**Calculated mean nearest-neighbour distance, density of states near the Fermi level and formation energy of crystals of three elements**

The following values of mean nearest-neighbour distance, density of states near the Fermi level and formation energy for 14 crystals of three elements are calculated, not measured. The calculations used PBEsol as implemented in VASP.

```
crystal                    mean nearest-neighbour distance (Å)  DOS within 0.2 eV of the Fermi level (states/eV per atom)  formation energy (eV/atom)
NdCrO3 (cubic perovskite)                               2.0516                                                       1.57                     −2.7486
Zn3SnS4 (Cmmm)                                          2.5356                                                       0.16                     −0.4881
CdAg5Pb2 (Pmm2)                                         2.9112                                                       0.28                      0.0535
NaCd4As3 (R-3m)                                         2.7309                                                       0.04                     −0.1704
Mn2CoNi5 (Pmmm)                                         2.4536                                                       1.20                     −0.0538
GaAg6Sn (Pmm2)                                          2.8615                                                       0.27                     −0.0406
Tl2PBr (P4/mmm)                                         3.1971                                                       0.42                     −0.0441
LuNbMo4 (F-43m)                                         2.8015                                                       0.52                      0.0268
Sr2RhO4 (I4/mmm)                                        2.1013                                                       0.48                     −2.0924
ScTaAl2 (Pmn2_1)                                        2.6369                                                       0.63                     −0.1555
Nd2ZnO4 (I4/mmm)                                        2.1687                                                       1.52                     −2.7979
W2Si3Ge (Cm)                                            2.6021                                                       0.11                     −0.3258
Ni3Sn2Te2 (R-3m)                                        2.5678                                                       0.68                     −0.1582
AlNiCu2 (F-43m)                                         2.4702                                                       0.40                     −0.2823
```

Where the mean nearest-neighbour distance is larger, the formation energy is usually higher too, although the relation is not strict. W2Si3Ge does not follow this pattern: its mean nearest-neighbour distance is larger than that of Mn2CoNi5 (2.6021 Å against 2.4536 Å), yet its formation energy is lower (−0.3258 eV/atom against −0.0538 eV/atom).